This table contains 11 crystals of space group P6/mmm. Their Fermi velocity and mean nearest-neighbour distance were computed in GPAW with r2SCAN.

```json
[
  {"crystal": "BaRu2", "mean Fermi velocity (×10⁵ m/s)": 3.93, "mean nearest-neighbour distance (Å)": 2.763},
  {"crystal": "BaSb2", "mean Fermi velocity (×10⁵ m/s)": 4.60, "mean nearest-neighbour distance (Å)": 3.261},
  {"crystal": "NbGa2", "mean Fermi velocity (×10⁵ m/s)": 4.63, "mean nearest-neighbour distance (Å)": 2.643},
  {"crystal": "BaLi2", "mean Fermi velocity (×10⁵ m/s)": 4.78, "mean nearest-neighbour distance (Å)": 3.368},
  {"crystal": "LaAl2", "mean Fermi velocity (×10⁵ m/s)": 5.21, "mean nearest-neighbour distance (Å)": 2.890},
  {"crystal": "BaSi2", "mean Fermi velocity (×10⁵ m/s)": 5.85, "mean nearest-neighbour distance (Å)": 2.765},
  {"crystal": "LuB2", "mean Fermi velocity (×10⁵ m/s)": 7.30, "mean nearest-neighbour distance (Å)": 2.119},
  {"crystal": "ZrC2", "mean Fermi velocity (×10⁵ m/s)": 8.63, "mean nearest-neighbour distance (Å)": 2.064},
  {"crystal": "Li2Pt", "mean Fermi velocity (×10⁵ m/s)": 8.78, "mean nearest-neighbour distance (Å)": 2.502},
  {"crystal": "TaB2", "mean Fermi velocity (×10⁵ m/s)": 8.96, "mean nearest-neighbour distance (Å)": 2.002},
  {"crystal": "LiZn2", "mean Fermi velocity (×10⁵ m/s)": 10.32, "mean nearest-neighbour distance (Å)": 2.567}
]
```

Crystals with a higher Fermi velocity tend to have a smaller mean nearest-neighbour distance. An exception is found in BaLi2 and BaRu2: the Fermi velocity of BaLi2 is higher (4.78 ×10⁵ m/s against 3.93 ×10⁵ m/s), yet its mean nearest-neighbour distance is larger (3.368 Å against 2.763 Å). For BaLi2 a mean nearest-neighbour distance of 3.368 Å was obtained, the largest in the set, and for TaB2 one of 2.002 Å, the smallest.